**Calculated values: density and lattice parameter a of crystals of space group Pm-3n that contain silicon**

We calculated the density and lattice parameter a of 6 crystals of space group Pm-3n that contain silicon with PBE in VASP. The table collects the results.

```
crystal  density (g/cm³)  a (Å)
Cr3Si                6.7   4.50
Fe3Si                7.1   4.51
V3Si                 5.8   4.70
Mo3Si                8.9   4.91
Nb3Si                7.6   5.11
Ta3Si               14.1   5.13
```

In the table, the highest density belongs to Ta3Si (14.1 g/cm³) and the lowest density to V3Si (5.8 g/cm³). A larger lattice parameter a mostly goes with a higher density. Against this tendency, V3Si has a larger lattice parameter a than Cr3Si (4.70 Å and 4.50 Å) and still a lower density (5.8 g/cm³ and 6.7 g/cm³).